Computed mean nearest-neighbour distance and band gap across films with (100) faces that contain antimony

We calculated the mean nearest-neighbour distance and band gap for 9 films with (100) faces that contain antimony using r2SCAN in VASP, and the results are gathered in the table.

<table>
<tr><th>crystal</th><th>crystal structure</th><th>film</th><th>mean nearest-neighbour distance (Å)</th><th>band gap (eV)</th></tr>
<tr><td>LaZnSbO(100)</td><td>P4/nmm</td><td>8.4 Å</td><td>2.4569</td><td>0.76</td></tr>
<tr><td>AlGa2Sb3(100)</td><td>I-4m2</td><td>4.4 Å</td><td>2.6094</td><td>1.26</td></tr>
<tr><td>NaSbO3(100)</td><td>Pnma</td><td>11.0 Å</td><td>2.0070</td><td>1.44</td></tr>
<tr><td>In5Sb2As3(100)</td><td>I-4m2</td><td>4.4 Å</td><td>2.6556</td><td>1.19</td></tr>
<tr><td>BSbO4(100)</td><td>I-4</td><td>7.2 Å</td><td>1.5190</td><td>3.33</td></tr>
<tr><td>Ga3In2SbAs4(100)</td><td>I-4m2</td><td>8.4 Å</td><td>2.5197</td><td>0.83</td></tr>
<tr><td>Al3Ga2Sb5(100)</td><td>Imm2</td><td>8.7 Å</td><td>2.6517</td><td>0.96</td></tr>
<tr><td>NaMgSb(100)</td><td>P4/nmm</td><td>11.5 Å</td><td>2.9232</td><td>1.33</td></tr>
<tr><td>Al4GaSb5(100)</td><td>Imm2</td><td>8.7 Å</td><td>2.6562</td><td>0.99</td></tr>
</table>

In this table the mean nearest-neighbour distance and the band gap show no clear relation to each other. For the 3 entries that contain oxygen, the band gap averages 1.84 eV. For all other entries the average is 1.09 eV.